Density of states near the Fermi level and volume per atom for crystals of space group I4mm

Listed below are 17 crystals of space group I4mm. For each, the density of states near the Fermi level and volume per atom were calculated with PBE, using Quantum ESPRESSO.

| crystal | DOS within 0.2 eV of the Fermi level (states/eV per atom) | volume per atom (Å³) |
|---|---|---|
| CaIrSi3 | 0.383 | 17.6 |
| RuMoS5 | 1.010 | 31.2 |
| VWSi | 0.822 | 14.0 |
| LaAl3Au | 0.255 | 21.1 |
| HfTaNbC3 | 0.322 | 11.6 |
| ZrIrSi3 | 0.413 | 16.2 |
| GaBiTeO2 | 0.212 | 18.1 |
| HfGaNi2As | 0.597 | 14.9 |
| Al3NiW | 0.637 | 14.2 |
| AlNiCu | 0.462 | 12.2 |
| WMoO5 | 0.408 | 17.9 |
| HfWS5 | 0.483 | 35.0 |
| TaNbVC3 | 0.424 | 10.6 |
| Ba4BiSb | 0.638 | 44.7 |
| BaFe2AsP | 0.600 | 18.9 |
| CoPdRuSi6 | 0.412 | 14.7 |
| VMo2Si5Ge | 0.277 | 13.7 |

The volume per atom and the density of states near the Fermi level show no clear relation in this table.